Calculations with GFN1-xTB in tblite give the elastic constant C11, maximum zone-centre phonon frequency without LO shift and density for the 16 crystals that contain arsenic in the table below. The mean atomic mass is not a result of the calculations. It follows directly from the formula of each crystal. Whether all of these crystals can be made is not something these calculations reveal. Some exist only on paper.

```json
[
  {"crystal": "Al7AsP6", "structure": "R3m", "C11 (GPa)": 125, "max. phonon at Γ, no LO shift (cm⁻¹)": 430.8, "density (g/cm³)": 2.48, "mean atomic mass (u)": 32},
  {"crystal": "Al4GaAs4P", "structure": "R3m", "C11 (GPa)": 113, "max. phonon at Γ, no LO shift (cm⁻¹)": 419.2, "density (g/cm³)": 3.84, "mean atomic mass (u)": 51},
  {"crystal": "Al4In3As3P4", "structure": "R3m", "C11 (GPa)": 101, "max. phonon at Γ, no LO shift (cm⁻¹)": 417.3, "density (g/cm³)": 4.07, "mean atomic mass (u)": 57},
  {"crystal": "Al8AsP7", "structure": "R3", "C11 (GPa)": 112, "max. phonon at Γ, no LO shift (cm⁻¹)": 396.6, "density (g/cm³)": 2.66, "mean atomic mass (u)": 32},
  {"crystal": "AlGa7As6P2", "structure": "R3", "C11 (GPa)": 108, "max. phonon at Γ, no LO shift (cm⁻¹)": 388.0, "density (g/cm³)": 4.98, "mean atomic mass (u)": 64},
  {"crystal": "Al6AsP5", "structure": "R3", "C11 (GPa)": 122, "max. phonon at Γ, no LO shift (cm⁻¹)": 386.6, "density (g/cm³)": 2.53, "mean atomic mass (u)": 33},
  {"crystal": "Al4As3P", "structure": "P-43m", "C11 (GPa)": 94, "max. phonon at Γ, no LO shift (cm⁻¹)": 386.2, "density (g/cm³)": 3.50, "mean atomic mass (u)": 45},
  {"crystal": "Al2Ga2SbAs3", "structure": "R3m", "C11 (GPa)": 100, "max. phonon at Γ, no LO shift (cm⁻¹)": 338.5, "density (g/cm³)": 4.69, "mean atomic mass (u)": 67},
  {"crystal": "Ga3AlAs4", "structure": "P-4m2", "C11 (GPa)": 88, "max. phonon at Γ, no LO shift (cm⁻¹)": 336.7, "density (g/cm³)": 4.75, "mean atomic mass (u)": 67},
  {"crystal": "In4As3P", "structure": "R3m", "C11 (GPa)": 81, "max. phonon at Γ, no LO shift (cm⁻¹)": 335.4, "density (g/cm³)": 5.36, "mean atomic mass (u)": 89},
  {"crystal": "In4As3P", "structure": "I-42m", "C11 (GPa)": 70, "max. phonon at Γ, no LO shift (cm⁻¹)": 323.8, "density (g/cm³)": 5.36, "mean atomic mass (u)": 89},
  {"crystal": "Ga2InAs2P", "structure": "I-4m2", "C11 (GPa)": 107, "max. phonon at Γ, no LO shift (cm⁻¹)": 320.2, "density (g/cm³)": 4.98, "mean atomic mass (u)": 73},
  {"crystal": "Ga4SbAsP2", "structure": "P-42m", "C11 (GPa)": 92, "max. phonon at Γ, no LO shift (cm⁻¹)": 287.2, "density (g/cm³)": 4.58, "mean atomic mass (u)": 67},
  {"crystal": "Ga5In2As7", "structure": "R3m", "C11 (GPa)": 93, "max. phonon at Γ, no LO shift (cm⁻¹)": 260.9, "density (g/cm³)": 5.35, "mean atomic mass (u)": 79},
  {"crystal": "Ga4InAs5", "structure": "R3m", "C11 (GPa)": 96, "max. phonon at Γ, no LO shift (cm⁻¹)": 255.7, "density (g/cm³)": 5.26, "mean atomic mass (u)": 77},
  {"crystal": "Ga5SbAs4", "structure": "I-4m2", "C11 (GPa)": 98, "max. phonon at Γ, no LO shift (cm⁻¹)": 240.6, "density (g/cm³)": 5.10, "mean atomic mass (u)": 77}
]
```

Of all the crystals in the table, Al7AsP6 has the highest elastic constant C11, 125 GPa, and In4As3P (I-42m) the lowest, 70 GPa. As a rule of thumb, a higher mean atomic mass goes with a lower elastic constant C11 in this table, with some exceptions.

Ga2InAs2P and Al4As3P go against this. Although Ga2InAs2P has the higher mean atomic mass of the two (73 u and 45 u), its elastic constant C11 of 107 GPa is higher than the 94 GPa of Al4As3P. Compare also Ga4InAs5 with Ga3AlAs4: with 77 u against 67 u, the mean atomic mass of Ga4InAs5 is higher, and still the elastic constant C11 of Ga4InAs5 is higher, at 96 GPa against 88 GPa for Ga3AlAs4.